**Elastic constant C12 and basal-plane phonon-limited hole mobility at 300 K across crystals of three elements**

For this table we took 10 crystals of three elements and ran r2SCAN calculations in VASP to get their elastic constant C12 and basal-plane phonon-limited hole mobility at 300 K. Mobilities combine HSE06 bands (VASP) with GGA electron–phonon couplings (Quantum ESPRESSO).

```
crystal           C12 (GPa)  basal-plane phonon-limited hole mobility at 300 K (cm²/(V s))
GaAgO2 (R-3m)          94.0                                                          27.96
Al2GaP3 (P3m1)         54.4                                                         158.06
AlGa2P3 (P3m1)         52.9                                                         202.11
Al3As2N (I-4m2)        50.7                                                         295.73
Al2InAs3 (P3m1)        43.1                                                         397.50
MgCdSe2 (R3m)          39.9                                                          49.65
AlGa2P3 (I-4m2)        29.6                                                         182.41
Al3SbAs2 (I-4m2)       25.8                                                         681.62
AlGa2As3 (I-4m2)       25.2                                                         310.87
AlGa2Sb3 (I-4m2)       20.2                                                         766.21
```

Crystals whose basal-plane phonon-limited hole mobility at 300 K was higher usually had an elastic constant C12 that was lower, with some exceptions. Take AlGa2P3 (P3m1) and MgCdSe2. AlGa2P3 (P3m1) had a higher basal-plane phonon-limited hole mobility at 300 K (202.11 cm²/(V s) vs. 49.65 cm²/(V s)) but a higher elastic constant C12 (52.9 GPa vs. 39.9 GPa), which went against the trend. The highest basal-plane phonon-limited hole mobility at 300 K in the table belonged to AlGa2Sb3 (766.21 cm²/(V s)), and the lowest basal-plane phonon-limited hole mobility at 300 K belonged to GaAgO2 (27.96 cm²/(V s)).